We calculated maximum atomic spin moment, maximum atomic orbital moment and density of states near the Fermi level for 9 crystals that contain nickel. The runs used r2SCAN+SOC in VASP 6.6.1. Results are in the table. All geometries come from a prior relaxation with r2SCAN.

```
crystal      structure  max. spin moment of an atom (μB)  max. orbital moment of an atom (μB)  DOS within 0.2 eV of the Fermi level (states/eV per atom)
NiO          CsCl type                               1.5                                 0.11                                                        1.0
Ni3Pt       Cu3Au type                               0.8                                 0.10                                                        1.3
NiPt            P4/mmm                               0.9                                 0.10                                                        1.0
CoNi         CsCl type                               2.0                                 0.08                                                        1.1
FeNi3       Cu3Au type                               3.2                                 0.05                                                        0.6
MnAlNi2        Heusler                               3.7                                 0.03                                                        0.6
InNi3         P6_3/mmc                               0.3                                 0.02                                                        0.8
V2CoNi2Si4        P3m1                               0.8                                 0.02                                                        0.4
MnNi4Ge3         Im-3m                               3.9                                 0.01                                                        0.4
```

Crystals with a larger maximum atomic orbital moment mostly have a higher density of states near the Fermi level as well. NiO and Ni3Pt do not fit. With 0.11 μB against 0.10 μB, NiO has the larger maximum atomic orbital moment. Its density of states near the Fermi level, 1.0 states/eV per atom, is nonetheless lower than that of Ni3Pt, 1.3 states/eV per atom.